**Calculated effective electron mass and minimum direct gap of crystals of space group P6_3/mmc**

The values of effective electron mass and minimum direct gap in this table are calculated, not measured. They come from PBE+D3(BJ) runs in CP2K for 8 crystals of space group P6_3/mmc. All calculations start from structures that had been relaxed with PBEsol. Unlike the other columns, the mean atomic mass follows directly from the formula.

| crystal | electron mass (mₑ) | minimum direct gap (eV) | mean atomic mass (u) |
|---|---|---|---|
| Zn2GaInO5 | 0.193 | 1.266 | 44 |
| SnO2 | 0.255 | 1.600 | 50 |
| Li3Sb | 0.261 | 1.927 | 36 |
| Li3P | 0.277 | 2.183 | 13 |
| Li3As | 0.286 | 1.974 | 24 |
| Li3N | 0.314 | 2.196 | 9 |
| GeO2 | 0.329 | 2.849 | 35 |
| SiO2 | 0.590 | 5.401 | 20 |

Crystals with a larger effective electron mass mostly have a larger minimum direct gap as well. The tendency has exceptions. Li3As has a larger effective electron mass than Li3P, at 0.286 mₑ against 0.277 mₑ. Yet its minimum direct gap is smaller, at 1.974 eV against 2.183 eV. The largest minimum direct gap here is 5.401 eV, for SiO2. The smallest is 1.266 eV, for Zn2GaInO5.